For 13 films that contain iron, we calculated the density of states near the Fermi level, work function and maximum atomic spin moment with LDA in VASP, and the results are collected below. The crystal structures were relaxed beforehand with PBE.

\begin{tabular}{lrrrrr}
\hline
crystal & crystal structure & film & DOS within 0.2 eV of the Fermi level (states/eV per atom) & work function (eV) & max. spin moment of an atom (μB) \\
\hline
Mn2Fe4Ni3(10-10) & – & 10 Å, Mn at the surface & 1.4 & 4.222 & 3.48 \\
SrFe2BiAs(101) & – & 8 Å, Bi at the surface & 1.0 & 4.399 & 2.11 \\
Fe2NiRu(110) & P4/mmm & 8.4 Å & 1.7 & 5.091 & 2.77 \\
FeHSe2(010) & Pnnm & 5.9 Å & 0.9 & 5.109 & 1.85 \\
FeCoPd2(110) & Pmmm & 8.7 Å & 1.1 & 5.257 & 2.99 \\
AlFe3(110) & Fm-3m & 6.1 Å & 1.1 & 5.017 & 2.35 \\
FeGe(001) & P2\_13 & 4.7 Å & 0.8 & 4.719 & 2.01 \\
FeB(001) & Pnma & 6.0 Å & 0.7 & 5.057 & 1.87 \\
MnFeO2(001) & I4\_1/amd & 8.9 Å & 0.7 & 3.849 & 4.11 \\
Fe2CoPt(010) & Immm & 4.3 Å & 1.1 & 5.373 & 2.88 \\
CrFeTe2(010) & Imm2 & 17.1 Å & 1.0 & 4.820 & 3.58 \\
Fe2Ni(10-10) & – & 10 Å, Fe at the surface & 1.3 & 4.552 & 2.76 \\
Fe3Co(010) & Cmmm & 6.0 Å & 1.0 & 5.186 & 2.66 \\
\hline
\end{tabular}

Set against each other, the work function and the maximum atomic spin moment of these crystals show no clear connection. Taking only the 3 crystals that contain cobalt, the mean work function is 5.272 eV. For the others it is 4.684 eV. Fe2NiRu(110) and FeHSe2(010) have almost the same work function (5.091 eV and 5.109 eV), but their maximum atomic spin moment differs clearly: 2.77 μB against 1.85 μB.